### Density of states near the Fermi level, maximum zone-centre phonon frequency without LO shift, density and formation energy of crystals of four elements

LDA calculations with CP2K were performed for 11 crystals of four elements, and the resulting density of states near the Fermi level, maximum zone-centre phonon frequency without LO shift, density and formation energy are given in the table.

| crystal | DOS within 0.2 eV of the Fermi level (states/eV per atom) | max. phonon at Γ, no LO shift (cm⁻¹) | density (g/cm³) | formation energy (eV/atom) |
|---|---|---|---|---|
| CuTe2C2N2 (C2/m) | 0.13 | 2148.31 | 4.503 | 0.50 |
| Si2Ge2PbC (Imm2) | 0.02 | 822.63 | 6.160 | 0.30 |
| Al3SbAsN (P3m1) | 0.21 | 671.20 | 4.133 | −0.31 |
| InBSbAs (Pmm2) | 0.46 | 650.06 | 6.048 | 0.30 |
| AlInSbP (R3m) | 0.07 | 417.29 | 4.630 | −0.24 |
| GaIn2BiP2 (P3m1) | 0.03 | 346.13 | 5.931 | −0.13 |
| CuHgTeS (P3m1) | 0.42 | 323.89 | 7.271 | −0.15 |
| GaCuAsCl (R3m) | 0.25 | 318.20 | 5.873 | −0.18 |
| YGaGe2Te5 (R3m) | 0.36 | 200.68 | 6.254 | −0.46 |
| Cu2HgPbTe4 (I-42m) | 0.22 | 188.65 | 7.316 | −0.08 |
| CdSnTeSe (Pm) | 0.18 | 148.70 | 6.903 | −0.32 |

A broad inverse correlation between maximum zone-centre phonon frequency without LO shift and density is observed, with a higher maximum zone-centre phonon frequency without LO shift mostly going together with a lower density. This tendency is not followed by Si2Ge2PbC and AlInSbP. Although the maximum zone-centre phonon frequency without LO shift of Si2Ge2PbC is higher (822.63 cm⁻¹ against 417.29 cm⁻¹), its density of 6.160 g/cm³ is higher than the 4.630 g/cm³ of AlInSbP. A further exception was found for InBSbAs and GaCuAsCl. The higher maximum zone-centre phonon frequency without LO shift was obtained for InBSbAs (650.06 cm⁻¹ against 318.20 cm⁻¹), yet its density (6.048 g/cm³) is higher than that of GaCuAsCl (5.873 g/cm³).